# Comparing defect formation energy, maximum shift of a host atom and outward shift of the neighbours across molybdenum vacancies in crystals that contain sulfur

The table lists the defect formation energy, maximum shift of a host atom and outward shift of the neighbours of 6 molybdenum vacancies in crystals that contain sulfur. We calculate all values with MACE-MPA-0 in MACE 0.3.16.

\begin{tabular}{lrrrrr}
\hline
crystal & crystal structure & defect & defect formation energy (eV) & max. shift of a host atom (Å) & mean outward shift of neighbours (Å) \\
\hline
MoS2 & – & Mo vacancy, sheet, cell of 35 atoms & 5.10 & 0.1 & -0.13 \\
W2MoS6 & – & Mo vacancy, sheet, cell of 35 atoms & 4.34 & 0.1 & -0.07 \\
Mo3Te2Se3S & – & Mo vacancy (next to 2 S, 2 Se and 2 Te), sheet, cell of 26 atoms & 3.20 & 0.3 & -0.15 \\
Mo4Se7S & – & Mo vacancy (next to 6 Se), sheet, cell of 35 atoms & 3.79 & 0.2 & -0.15 \\
ReMoTe2S2 & Imm2 & Mo vacancy, cell of 23 atoms & 2.82 & 0.1 & -0.12 \\
Mo3Se2S4 & – & Mo vacancy (next to 3 S and 3 Se), sheet, cell of 26 atoms & 4.57 & 0.2 & -0.14 \\
\hline
\end{tabular}

Most crystals follow one pattern here: the larger the maximum shift of a host atom, the smaller the outward shift of the neighbours. The defect energies assume neutral defects and atoms exchanged with the pure elements.